This table gives calculated values of the band gaps for 15 crystals that contain germanium. The calculations used PBE0 as implemented in VASP 6.6.1. The calculations start from structures that had already been relaxed with PBEsol. The column for mean atomic mass is derived from the formula rather than from the calculations.

| crystal | structure | mean atomic mass (u) | band gap (eV) |
|---|---|---|---|
| HfSiGeO6 | P2 | 42 | 6.8 |
| HfTiGe2O8 | Pm | 42 | 6.0 |
| SiGe2SnO8 | P1 | 35 | 5.6 |
| Si3Ge3N8 | P-6 | 30 | 5.4 |
| Ge2N2O | Cmc2_1 | 38 | 5.1 |
| ZrGe2SnO8 | P-1 | 40 | 5.0 |
| CsRbGe2Br6 | Pm | 84 | 4.7 |
| Ge3N4 | P6_3/m | 39 | 4.4 |
| ZnGeO3 | R3c | 37 | 4.3 |
| ZrTiGe2O6 | I4mm | 38 | 3.2 |
| MgZnGeO3 | P3m1 | 35 | 2.3 |
| Li4Al4Si3Ge | P-43m | 24 | 0.9 |
| Si5Ge6Sn | P3m1 | 58 | 0.8 |
| Si5Ge5C2 | Pm | 44 | 0.0 |
| Si5Ge5Pb2 | Pm | 76 | 0.0 |

No consistent pattern links the mean atomic mass to the band gap in these data. Of the crystals listed, 8 contain oxygen. Their mean band gap is 4.8 eV, while that of the others is 2.3 eV.